**Crystals of four elements: elastic constant C44, volume per atom and bulk modulus**

We report calculated elastic constant C44, volume per atom and bulk modulus for 13 crystals of four elements. Calculations used PET-OMAD-S in UPET.

```json
[
  {"crystal": "CdSnBiSb", "structure": "R3m", "C44 (GPa)": 5.6, "volume per atom (Å³)": 35.622, "bulk modulus (GPa)": 36.6},
  {"crystal": "ZrZnCu2Se4", "structure": "I-4", "C44 (GPa)": 18.6, "volume per atom (Å³)": 22.476, "bulk modulus (GPa)": 66.9},
  {"crystal": "Mg2AlAgTe4", "structure": "I-42m", "C44 (GPa)": 18.8, "volume per atom (Å³)": 31.649, "bulk modulus (GPa)": 39.9},
  {"crystal": "SrZnSbF", "structure": "P4/nmm", "C44 (GPa)": 18.9, "volume per atom (Å³)": 21.129, "bulk modulus (GPa)": 48.1},
  {"crystal": "CaZnGaPt", "structure": "R3m", "C44 (GPa)": 21.3, "volume per atom (Å³)": 20.156, "bulk modulus (GPa)": 64.4},
  {"crystal": "Zn6Te4SeS", "structure": "P-4m2", "C44 (GPa)": 34.0, "volume per atom (Å³)": 25.467, "bulk modulus (GPa)": 54.6},
  {"crystal": "YIn2BN4", "structure": "I4/mmm", "C44 (GPa)": 40.8, "volume per atom (Å³)": 12.078, "bulk modulus (GPa)": 140.0},
  {"crystal": "Zr4AlCdC2", "structure": "P-6m2", "C44 (GPa)": 44.5, "volume per atom (Å³)": 17.377, "bulk modulus (GPa)": 103.4},
  {"crystal": "Ga2In3AsN6", "structure": "P3m1", "C44 (GPa)": 47.2, "volume per atom (Å³)": 13.903, "bulk modulus (GPa)": 136.3},
  {"crystal": "SrTiB4C4", "structure": "P4/m", "C44 (GPa)": 50.8, "volume per atom (Å³)": 9.645, "bulk modulus (GPa)": 166.1},
  {"crystal": "ZrTa3Si4C8", "structure": "I-4m2", "C44 (GPa)": 52.1, "volume per atom (Å³)": 12.420, "bulk modulus (GPa)": 193.5},
  {"crystal": "Al2Ga4PN5", "structure": "P3m1", "C44 (GPa)": 76.0, "volume per atom (Å³)": 12.232, "bulk modulus (GPa)": 157.2},
  {"crystal": "HfTaVC2", "structure": "R3m", "C44 (GPa)": 124.0, "volume per atom (Å³)": 12.252, "bulk modulus (GPa)": 206.4}
]
```

Among the listed crystals, elastic constant C44 is highest for HfTaVC2 (124.0 GPa) and lowest for CdSnBiSb (5.6 GPa). A higher elastic constant C44 is mostly accompanied by a higher bulk modulus. Compared with ZrZnCu2Se4, SrZnSbF has a higher elastic constant C44 (18.9 GPa against 18.6 GPa), while its bulk modulus is lower (48.1 GPa against 66.9 GPa).